For 8 point defects in crystals that contain hafnium, the change in volume per atom and distance to the site's neighbours were calculated with PBE+D3(BJ) using VASP 6.6.1, and the results are given in the table.

| crystal | crystal structure | defect | change in volume (%) | mean distance to neighbours (Å) |
|---|---|---|---|---|
| HfSe2 | CdI2 type | 25% N, −0.5% biaxial strain in the (0001) plane | -10.2 | 2.187 |
| HfTiSe2S2 | Pm | P-doped, cell of 24 atoms | -1.4 | 2.488 |
| ZrHfSn2Se4S4 | C2/m | 8.33% N | -1.3 | 2.101 |
| Hf2TiSe3S3 | P3m1 | 8.33% P | -1.0 | 2.553 |
| ZrHfSeS3 | P3m1 | As-doped, cell of 36 atoms | -0.9 | 2.685 |
| ZrHf2Se4S2 | Cm | Cl-doped, cell of 27 atoms | -0.6 | 2.687 |
| HfSn2SeS5 | P3m1 | 5% Sb | 0.5 | 2.931 |
| Hf3SeS5 | P3m1 | 20% Bi | 4.4 | 3.110 |

- The largest change in volume per atom in the table is found for Hf3SeS5 with 20% Bi (4.4 %), and the smallest change in volume per atom for HfSe2 with 25% N (-10.2 %).
- In most cases, the distance to the site's neighbours is larger where the change in volume per atom is larger.
- One deviation is seen for ZrHfSn2Se4S4 with 8.33% N compared with HfSe2 with 25% N: the change in volume per atom is larger for ZrHfSn2Se4S4 with 8.33% N (-1.3 %) than for HfSe2 with 25% N (-10.2 %), whereas the distance to the site's neighbours of ZrHfSn2Se4S4 with 8.33% N (2.101 Å) is smaller than that of HfSe2 with 25% N (2.187 Å).